## Crystals of four elements: density and formation energy

We calculated the density and formation energy of 10 crystals of four elements with LDA, using SIESTA. The results are shown in the table below. We should keep in mind that the mean atomic mass is not a calculated result. It is simply read off from the formula.

| crystal | structure | density (g/cm³) | mean atomic mass (u) | formation energy (eV/atom) |
|---|---|---|---|---|
| Ta2SbAsO8 | P1 | 7.684 | 57.2 | −2.483 |
| SrCaSbI | Pmmm | 4.714 | 94.1 | −1.495 |
| InAg5PO6 | P312 | 8.149 | 60.1 | −1.031 |
| Ti3Al2Mo3C4 | P-3m1 | 6.201 | 44.5 | −0.621 |
| Nb2WMoSi8 | Cmm2 | 6.980 | 57.5 | −0.532 |
| LiAl2AgTe4 | I-4 | 4.861 | 84.9 | −0.471 |
| Ga6As3PN2 | P1 | 5.567 | 58.5 | −0.435 |
| AlGa5Sb4As2 | Cm | 5.353 | 84.4 | −0.188 |
| MgCdGe2As4 | I-4 | 4.908 | 72.7 | −0.137 |
| Ag4GeSe2S2 | P-42_1m | 6.475 | 80.7 | −0.046 |

In this table, a higher density mostly comes with a lower mean atomic mass. We should read this as a tendency, since not every pair of crystals follows it. We can see an exception when we compare InAg5PO6 with Ti3Al2Mo3C4. InAg5PO6 has the higher density (8.149 g/cm³ against 6.201 g/cm³), and yet its mean atomic mass of 60.1 u is higher than the 44.5 u of Ti3Al2Mo3C4.

A second exception appears when we compare Ag4GeSe2S2 with Ga6As3PN2. The density of Ag4GeSe2S2 is 6.475 g/cm³, against 5.567 g/cm³ for Ga6As3PN2, yet its mean atomic mass of 80.7 u is higher than the 58.5 u of Ga6As3PN2. The crystal with the highest density is InAg5PO6 (8.149 g/cm³), and the one with the lowest density is SrCaSbI (4.714 g/cm³).